For this report, 6 crystals of space group I-42d that contain selenium were studied. Their lattice parameter a, band gap and density, as calculated with PBE+D3(BJ) in CP2K 2026.2, are shown in the table.

| crystal | a (Å) | band gap (eV) | density (g/cm³) |
|---|---|---|---|
| TlCuSe2 | 5.89 | 0.0 | 6.86 |
| AlAgSe2 | 5.99 | 1.2 | 4.97 |
| KInSe2 | 7.58 | 1.3 | 4.07 |
| LiInSe2 | 5.91 | 1.6 | 4.53 |
| InAgSe2 | 6.11 | 0.0 | 5.67 |
| InCuSe2 | 5.80 | 0.0 | 5.68 |

Of the crystals in the table, KInSe2 has the largest lattice parameter a, at 7.58 Å, and InCuSe2 has the smallest lattice parameter a, at 5.80 Å. As a rough trend, the lattice parameter a is smaller for crystals whose density is higher. InAgSe2 departs from this tendency: its density is higher than that of LiInSe2 (5.67 g/cm³ against 4.53 g/cm³), yet its lattice parameter a is larger (6.11 Å against 5.91 Å).